# Computed formation energy and volume per atom of crystals that contain yttrium

The table holds calculated formation energy and volume per atom. It covers 9 crystals that contain yttrium. The method is AM05, and the program is SIESTA 5.4.2. Mean atomic masses were not calculated by the method. They are taken from the formula.

| crystal | formation energy (eV/atom) | mean atomic mass (u) | volume per atom (Å³) |
|---|---|---|---|
| YCu5 (P6/mmm) | -0.175 | 68 | 14.2 |
| Y2AlNi2 (Immm) | -0.501 | 64 | 18.2 |
| YGaAs2 (P-4m2) | -0.511 | 77 | 28.1 |
| YSb (rock salt) | -1.206 | 105 | 28.7 |
| YScAlN3 (P3m1) | -1.745 | 34 | 11.3 |
| YSc2Cu3O6 (C2/m) | -2.370 | 39 | 13.5 |
| YHf2InO7 (C2) | -3.041 | 61 | 15.6 |
| YAl3O6 (R3) | -3.108 | 27 | 9.7 |
| La5YO9 (P3m1) | -3.489 | 62 | 15.7 |

The volume per atom ranges from 9.7 Å³ for YAl3O6 to 28.7 Å³ for YSb. The volumes per atom mostly follow the mean atomic masses. A crystal with a higher mean atomic mass usually has a larger volume per atom. YCu5 and La5YO9 run against this tendency. The mean atomic mass of YCu5 is higher, at 68 u against 62 u. Yet its volume per atom is smaller, at 14.2 Å³ against 15.7 Å³. The 4 crystals that contain oxygen have a mean volume per atom of 13.6 Å³. The others have a mean of 20.1 Å³.